### Summary of distance to the site's neighbours, change in volume per atom and substitution energy for point defects in crystals that contain chlorine

This memo reports the distance to the site's neighbours, change in volume per atom and substitution energy of 7 point defects in crystals that contain chlorine. All values were calculated with PBEsol using VASP 6.6.1.

<table>
<tr><th>crystal</th><th>crystal structure</th><th>defect</th><th>mean distance to neighbours (Å)</th><th>change in volume (%)</th><th>substitution energy (eV)</th></tr>
<tr><td>KClO3</td><td>R3m</td><td>Ba-doped, cell of 35 atoms</td><td>2.822</td><td>-2.4</td><td>0.3</td></tr>
<tr><td>AgCl</td><td>rock salt</td><td>Li-doped, cell of 32 atoms</td><td>2.640</td><td>-0.8</td><td>-2.8</td></tr>
<tr><td>RbKWCl6</td><td>F-43m</td><td>Mo-doped, cell of 36 atoms</td><td>2.375</td><td>0.1</td><td>-0.4</td></tr>
<tr><td>NaAgCl2</td><td>P3m1</td><td>Zn-doped, cell of 36 atoms</td><td>2.743</td><td>0.3</td><td>0.6</td></tr>
<tr><td>K2NaCl3</td><td>P-3m1</td><td>S-doped, cell of 24 atoms</td><td>3.138</td><td>0.6</td><td>3.6</td></tr>
<tr><td>CaCl2</td><td>Pnnm</td><td>Br-doped, cell of 24 atoms</td><td>2.842</td><td>1.1</td><td>0.4</td></tr>
<tr><td>Na2HCl</td><td>R-3m</td><td>Se-doped, −0.8% biaxial strain in the (0001) plane, cell of 28 atoms</td><td>2.845</td><td>1.7</td><td>3.5</td></tr>
</table>

A tendency is apparent: where the substitution energy is higher, the distance to the site's neighbours is usually larger as well. The tendency is not followed by Mo-doped RbKWCl6 and Li-doped AgCl. Here Mo-doped RbKWCl6 has the higher substitution energy, -0.4 eV compared with -2.8 eV, while its distance to the site's neighbours of 2.375 Å is smaller than the value of 2.640 Å for Li-doped AgCl. For the 3 crystals in the table that contain sodium, the mean distance to the site's neighbours amounts to 2.909 Å. The remaining crystals average 2.670 Å. The distance to the site's neighbours ranges from 2.375 Å for Mo-doped RbKWCl6 to 3.138 Å for S-doped K2NaCl3. The energies listed are for neutral defects, where atoms are exchanged with the pure elements.